## Density of states near the Fermi level and defect formation energy of point defects in crystals that contain zirconium

The table below lists the density of states near the Fermi level and defect formation energy of 10 point defects in crystals that contain zirconium, as calculated with PBE in VASP.

```
crystal    crystal structure                                                      defect  DOS within 0.4 eV of the Fermi level (states/eV per atom)  defect formation energy (eV)
Sr3Mg2Zr3              P-4m2                  Mg vacancy (8-fold site), cell of 31 atoms                                                      1.450                          1.20
ZrNbFe4                F-43m                         Zr-on-Fe antisite, cell of 24 atoms                                                      1.168                          1.42
Zr3O                    R-3c                                 O vacancy, cell of 31 atoms                                                      0.672                          5.62
ZrTiSi4                 F222  Si vacancy (next to 9 Si, 2 Ti and 3 Zr), cell of 35 atoms                                                      0.439                          2.31
Zr2CS               P6_3/mmc                          Zr-on-C antisite, cell of 32 atoms                                                      0.332                          9.70
Zr4HfCN4                  Cm                   N vacancy (site 4 of 4), cell of 29 atoms                                                      0.318                          3.18
Zr4HfC2N3               R-3m                           Hf interstitial, cell of 31 atoms                                                      0.294                          8.82
ZrTiC2                  R-3m                         Ti-on-Zr antisite, cell of 28 atoms                                                      0.172                          0.20
ZrHf4C5                 R-3m                   C vacancy (site 1 of 3), cell of 29 atoms                                                      0.154                          0.98
ZrSiC2                Pmc2_1                          C-on-Si antisite, cell of 32 atoms                                                      0.056                          2.73
```

Looking at the defect formation energy column, the Zr-on-C antisite in Zr2CS stands at the top with 9.70 eV, whereas the Ti-on-Zr antisite in ZrTiC2, at 0.20 eV, has the lowest defect formation energy of the table. The values for defect formation energy and density of states near the Fermi level appear unrelated in this table. All defects are treated as neutral, with energies given for atoms exchanged with the pure elements.